Each of the 13 films that contain antimony in the table was calculated with SevenNet-0 in SevenNet, and the columns give the resulting mean nearest-neighbour distance and surface energy.

| crystal | crystal structure | film | mean nearest-neighbour distance (Å) | surface energy (J/m²) |
|---|---|---|---|---|
| Al2InSb2As(11-20) | P3m1 | 4.4 Å | 2.59 | 0.31 |
| GaSb(11-20) | wurtzite | 6.6 Å | 2.66 | 0.31 |
| In6Sb2AsP3(010) | Cm | 13.0 Å | 2.63 | 0.32 |
| In2SbP(11-20) | R3m | 8.9 Å | 2.65 | 0.32 |
| In3Sb2As(11-20) | P3m1 | 6.8 Å | 2.75 | 0.33 |
| CaZn2Sb2(10-11) | P-3m1 | 3.5 Å | 2.78 | 0.34 |
| ScNi2Sb(110) | Heusler | 8.7 Å | 2.58 | 0.44 |
| AlSb(110) | zinc blende | 8.7 Å | 2.66 | 0.45 |
| Ni3Sn2Sb2(001) | C2/m | 5.2 Å | 2.52 | 0.48 |
| YSb(001) | rock salt | 15.3 Å | 3.06 | 0.53 |
| LiLaSb2(100) | P4/nmm | 4.3 Å | 2.99 | 0.63 |
| MnRhSb(110) | half-Heusler | 10.6 Å | 2.61 | 1.26 |
| NbFeSb(110) | half-Heusler | 4.2 Å | 2.30 | 1.43 |

Sorting by surface energy gives no clear order in mean nearest-neighbour distance. The 4 crystals that contain indium have a mean surface energy of 0.32 J/m², the others a mean of 0.65 J/m².